Below are 10 selenium-doped crystals with their substitution energy and distance to the site's neighbours. All values are calculated: MACE-MPA-0, run in MACE.

| crystal | crystal structure | defect | substitution energy (eV) | mean distance to neighbours (Å) |
|---|---|---|---|---|
| Al2PN | R-3m | Se-doped, cell of 28 atoms | −0.51 | 2.650 |
| Ge | P4_32_12 | Se-doped, cell of 48 atoms | −0.29 | 2.653 |
| ZnGeAs2 | I-42d | Se-doped, cell of 32 atoms | −0.14 | 2.592 |
| As | – | Se-doped, sheet, cell of 32 atoms | 0.12 | 2.567 |
| Li2Fe2AsP | P4mm | Se-doped, cell of 24 atoms | 0.23 | 2.367 |
| BAs | wurtzite | Se-doped, −2% biaxial strain in the (0001) plane, cell of 36 atoms | 0.49 | 2.149 |
| YIn3N4 | Pm-3m | Se-doped, cell of 32 atoms | 1.50 | 2.619 |
| AlN | wurtzite | Se-doped, +0.75% biaxial strain in the (0001) plane, cell of 36 atoms | 3.50 | 2.305 |
| SiC | P6_3mc | Se-doped, cell of 48 atoms | 4.66 | 1.964 |
| Y2Si2O7 | P2_1/m | Se-doped, cell of 44 atoms | 4.89 | 2.205 |

A higher substitution energy tends to go with a smaller distance to the site's neighbours, though not in every case. Se-doped YIn3N4 and Se-doped As go against this. Se-doped YIn3N4 has the higher substitution energy (1.50 eV against 0.12 eV), yet its distance to the site's neighbours is larger: 2.619 Å against 2.567 Å. Mean substitution energy: 0.17 eV for the 4 crystals that contain arsenic, 2.29 eV for the rest.

Neutral defects only. Each energy is for atoms exchanged with the pure elements.